The table below lists the electron affinity, minimum direct gap and ionisation energy of 10 films with (0001) faces. I calculated all values with r2SCAN in GPAW.

```
crystal         crystal structure                               film  electron affinity (eV)  minimum direct gap (eV)  ionisation energy (eV)
Si2Ge2Br(0001)                  –  13 Å, H-capped, Br at the surface                   4.959                    0.920                    5.63
In2O3(0001)                  R-3c                             12.3 Å                   4.596                    1.803                    6.40
Sn(0001)                 P6_3/mmc                   11.4 Å, H-capped                   4.397                    0.174                    4.57
GeO2(0001)                 P3_221                             11.4 Å                   4.373                    4.566                    8.70
SiO2(0001)                 P3_221                              9.1 Å                   4.187                    4.569                    8.70
Ge(0001)                 P6_3/mmc                    9.9 Å, H-capped                   3.916                    0.525                    4.44
SiSn(0001)                  P-6m2                    7.0 Å, H-capped                   3.872                    0.758                    4.63
GaP(0001)                    R-3m                              6.4 Å                   2.826                    2.391                    5.04
BeF2(0001)                 P3_121                             10.4 Å                   2.161                    8.007                   10.15
C(0001)                  P6_3/mmc                    4.1 Å, H-capped                   0.707                    3.404                    4.11
```

The minimum direct gap ranges from 0.174 eV for Sn(0001) to 8.007 eV for BeF2(0001). A larger minimum direct gap usually goes with a higher ionisation energy here. Compare C(0001) with Si2Ge2Br(0001). Although C(0001) has the larger minimum direct gap, 3.404 eV against 0.920 eV, its ionisation energy of 4.11 eV is lower than that of Si2Ge2Br(0001), 5.63 eV.